Crystals of three elements: minimum direct gaps

Values of minimum direct gaps for 8 crystals of three elements are given below. They were calculated with SIESTA at the PBE+U level. Before these calculations, all structures had been relaxed with r2SCAN. Mean atomic mass comes from the chemical formula, not from the calculations.

```
crystal  structure  mean atomic mass (u)  minimum direct gap (eV)
MnCO3         R-3c                 22.99                      4.2
TiSiO4       P-3m1                 23.32                      3.7
TiZnO3         R-3                 32.25                      3.4
ZrSi3O8       Immm                 25.29                      3.0
LaCuSe2       R-3m                 90.10                      2.6
ZrTi3O8       Immm                 30.23                      2.4
HfTi3O8       Cmmm                 37.51                      2.3
ZrGe3O8       Immm                 36.43                      1.5
```

The largest minimum direct gap is found for MnCO3, with 4.2 eV. The smallest is found for ZrGe3O8, with 1.5 eV. Crystals with a larger minimum direct gap mostly have a lower mean atomic mass. The tendency does not hold for LaCuSe2 and ZrGe3O8. Here LaCuSe2 has the larger minimum direct gap, 2.6 eV against 1.5 eV, but a higher mean atomic mass, 90.10 u against 36.43 u. Splitting the table, the 3 crystals that contain zirconium average 2.3 eV in minimum direct gap. The others average 3.2 eV.